Below are mean nearest-neighbour distance and Fermi velocity of 12 crystals that contain silver, calculated with SCAN using VASP 6.6.1.

| crystal | structure | mean nearest-neighbour distance (Å) | mean Fermi velocity (×10⁵ m/s) |
|---|---|---|---|
| Co2AgSn | F-43m | 2.6942 | 2.884 |
| AgPt | CsCl type | 2.7450 | 3.299 |
| AgRhRu2 | P3m1 | 2.5945 | 3.788 |
| Ni2AgSn | F-43m | 2.6546 | 6.216 |
| SrAgO2 | P4/mmm | 2.2432 | 8.544 |
| InAg | P3m1 | 2.8826 | 9.868 |
| Ag3As | Cu3Au type | 2.8968 | 9.893 |
| AgPd2Sn | F-43m | 2.7841 | 9.911 |
| InCuAg2 | P3m1 | 2.7468 | 11.186 |
| Ag3Sn | Fm-3m | 2.8980 | 11.929 |
| Ag2AuSn | Heusler | 2.9006 | 11.935 |
| MgAg3 | Cu3Au type | 2.8902 | 12.772 |

At 2.9006 Å, the mean nearest-neighbour distance of Ag2AuSn is the largest here. The mean nearest-neighbour distance of SrAgO2, 2.2432 Å, is the smallest. A larger mean nearest-neighbour distance usually goes with a higher Fermi velocity.

One exception is Co2AgSn. Its mean nearest-neighbour distance is larger than that of SrAgO2 (2.6942 Å vs 2.2432 Å), but its Fermi velocity is lower (2.884 ×10⁵ m/s vs 8.544 ×10⁵ m/s). Another exception is AgPt against Ni2AgSn. The mean nearest-neighbour distance of AgPt is larger, 2.7450 Å against 2.6546 Å, but its Fermi velocity of 3.299 ×10⁵ m/s is lower than the 6.216 ×10⁵ m/s of Ni2AgSn. With almost equal mean nearest-neighbour distance (2.7450 Å and 2.7468 Å), AgPt and InCuAg2 still differ clearly in Fermi velocity (3.299 ×10⁵ m/s and 11.186 ×10⁵ m/s).